## Mean nearest-neighbour distance and density of crystals of space group Pmmn

Each row is one of 10 crystals of space group Pmmn, with its mean nearest-neighbour distance and density as calculated with r2SCAN in the unnamed plane-wave code.

```
crystal  mean nearest-neighbour distance (Å)  density (g/cm³)
Ni3Mo                                  2.482            9.785
SrCu2O3                                2.008            5.513
HfZnBi                                 2.943           10.185
HfVNi4                                 2.473           10.188
Ti3Si                                  2.680            4.616
AlAg                                   2.704            6.859
WMoB8                                  1.865            7.142
InAu3                                  2.908           15.924
Cu3Sn                                  2.609            9.153
Ti3Al                                  2.781            4.257
```

- If we look down the mean nearest-neighbour distance column, HfZnBi has the largest mean nearest-neighbour distance, 2.943 Å, while WMoB8 has the smallest mean nearest-neighbour distance, 1.865 Å.
- Knowing the mean nearest-neighbour distance of one of these crystals wouldn't let us guess its density with any confidence.
- Similar mean nearest-neighbour distance doesn't mean similar density, as HfZnBi (2.943 Å) and InAu3 (2.908 Å) show with a density of 10.185 g/cm³ and 15.924 g/cm³ respectively.